# Computed formation energy, density and mean nearest-neighbour distance, crystals that contain lead

The table gives formation energy, density and mean nearest-neighbour distance for 11 crystals that contain lead, calculated with MACE-MPA-0 in MACE. The column of mean atomic mass needs no calculation, only the formula.

```
crystal     structure  mean atomic mass (u)  formation energy (eV/atom)  density (g/cm³)  mean nearest-neighbour distance (Å)
CaSn2PbO6         R3m                    58                       -1.90            6.859                               2.1195
Hg2GePbO6         R32                    78                       -0.90            9.833                               2.0725
SrFePbBi       I4/mmm                   140                       -0.04            8.200                               3.0364
SrRhPbO4         I4mm                    66                       -1.55            7.612                               2.1368
CaHfPb2O6        P4mm                    73                       -2.23            8.050                               2.1686
Pb4TeSeSO        P2/m                   135                       -0.54            7.944                               2.7487
Nb6InPb          Pm-3                   110                        0.04            9.492                               2.7429
TaPb2BiO6         R-3                    90                       -1.90            9.572                               2.1681
SrTiSnPbO6     P4/mmm                    56                       -2.39            7.038                               2.1610
Ca2RuPbO6      P4/mmm                    48                       -1.66            5.821                               2.1647
CaHf2PbO6        Pmm2                    70                       -3.09            8.112                               2.1253
```

The density ranges from 5.821 g/cm³ for Ca2RuPbO6 to 9.833 g/cm³ for Hg2GePbO6. A higher mean atomic mass tends to go with a higher density, though not in every case. SrFePbBi goes against this. Its mean atomic mass is higher than that of Hg2GePbO6 (140 u against 78 u), yet its density is lower (8.200 g/cm³ against 9.833 g/cm³). Volume per atom explains it. For SrFePbBi it is 28.333 Å³, for Hg2GePbO6 only 13.121 Å³. Since density is mean atomic mass divided by this volume, SrFePbBi ends up less dense even with its heavier atoms. Taking the 4 crystals that contain calcium, the density averages 7.210 g/cm³, against 8.527 g/cm³ for the remainder.